Table of shear modulus and density for crystals that contain chlorine

The following shear modulus and density of 9 crystals that contain chlorine were calculated with the unnamed code at the PBE+D3(BJ) level.

| crystal | shear modulus (GPa) | density (g/cm³) |
|---|---|---|
| Zr2TiSnN4Cl4 (Fmm2) | 26.9 | 3.987 |
| Zn2NCl (R3m) | 17.6 | 4.527 |
| Cd3Br2Cl4 (P-1) | 9.1 | 4.424 |
| ZnCd3Br2Cl6 (P3m1) | 9.0 | 4.276 |
| Nb2Br5Cl3 (Cm) | 8.2 | 4.205 |
| ScTaCl8 (P2) | 6.1 | 3.175 |
| ScNbCl8 (P2) | 5.9 | 2.644 |
| GaCuCl4 (P2/m) | 5.8 | 3.599 |
| ScVCl8 (P2) | 5.3 | 2.531 |

Crystals with a higher density mostly have a higher shear modulus as well, though not without exception. Cd3Br2Cl4 and Zr2TiSnN4Cl4 go against this tendency: Cd3Br2Cl4 has the higher density (4.424 g/cm³ against 3.987 g/cm³), yet its shear modulus is lower (9.1 GPa against 26.9 GPa). The 3 crystals that contain scandium have a mean shear modulus of 5.8 GPa, the others one of 12.8 GPa. Going down the group in ScVCl8 5.3 GPa, ScNbCl8 5.9 GPa, ScTaCl8 6.1 GPa, the shear modulus grows at every step.